The table below lists the Debye temperature, maximum zone-centre phonon frequency without LO shift and elastic constant C33 of 15 crystals of space group P3m1, calculated with PET-MAD-S 1.6 in UPET 0.3.1. Whether each of these crystals can actually be prepared lies outside the scope of such calculations, and several of them are known only as hypothetical structures.

\begin{tabular}{lrrr}
\hline
crystal & elastic Debye temperature (K) & max. phonon at Γ, no LO shift (cm⁻¹) & C33 (GPa) \\
\hline
GeSn2Te2Se & 185.39 & 163.03 & 26.4 \\
CuAuSnBi & 182.92 & 183.78 & 129.8 \\
CuSbS2 & 267.91 & 325.64 & 124.1 \\
SiGeSn2 & 261.32 & 336.02 & 113.5 \\
TiAl2Pt & 351.84 & 359.24 & 293.6 \\
NaAgF2 & 197.71 & 379.27 & 106.7 \\
Si5GeSn2 & 345.02 & 472.19 & 146.8 \\
GeSn3C2 & 329.16 & 597.70 & 195.0 \\
Zr3Mo3C2N4 & 646.18 & 623.88 & 544.9 \\
Ta3VC2 & 417.92 & 628.32 & 449.4 \\
ZrCdN2 & 368.49 & 633.96 & 310.9 \\
Hf2NbC2N & 541.05 & 647.46 & 418.4 \\
ZrV5CN5 & 829.80 & 758.89 & 631.9 \\
Al4PN3 & 736.64 & 773.79 & 313.1 \\
WSi3C4 & 706.64 & 860.69 & 495.3 \\
\hline
\end{tabular}

In general, a higher Debye temperature is accompanied by a higher elastic constant C33. One departure from the trend involves SiGeSn2 and CuAuSnBi: SiGeSn2 has the higher Debye temperature of the two (261.32 K versus 182.92 K) but the lower elastic constant C33 (113.5 GPa versus 129.8 GPa).